Crystals of space group Amm2: mean nearest-neighbour distance and Young's modulus

For 12 crystals of space group Amm2, the mean nearest-neighbour distance and Young's modulus were calculated with PBEsol, using the unnamed plane-wave code, and are collected in the table that follows.

```
crystal      mean nearest-neighbour distance (Å)  Young's modulus (GPa)
BaNa3Sr2P3                                2.9958                     68
La2AlSi                                   2.8560                     59
In4AsP3                                   2.5559                     80
Al2In2SbAs3                               2.5431                     75
MgZnCd2Se4                                2.5203                     47
Al4CoNiPt2                                2.5104                    101
Ti3Mo3Si4                                 2.4645                    295
Al4As3P                                   2.4155                    104
Zr5HfAl2N2                                2.3714                    233
Ta5Mo3N8                                  2.1744                    483
Ta2VN3                                    2.1511                    611
RuWO5                                     1.8772                    246
```

The mean nearest-neighbour distance ranges from 1.8772 Å for RuWO5 to 2.9958 Å for BaNa3Sr2P3. In most cases, the crystals whose mean nearest-neighbour distance is larger are those whose Young's modulus is lower. The tendency does not hold in every case. Compare BaNa3Sr2P3 and MgZnCd2Se4: the former has the larger mean nearest-neighbour distance (2.9958 Å against 2.5203 Å), but its Young's modulus is higher (68 GPa against 47 GPa). A further exception should be recorded. Of Ti3Mo3Si4 and Zr5HfAl2N2, it is Ti3Mo3Si4 that has the larger mean nearest-neighbour distance (2.4645 Å, compared with 2.3714 Å for Zr5HfAl2N2). Nevertheless, its Young's modulus is higher, with 295 GPa for Ti3Mo3Si4 and 233 GPa for Zr5HfAl2N2.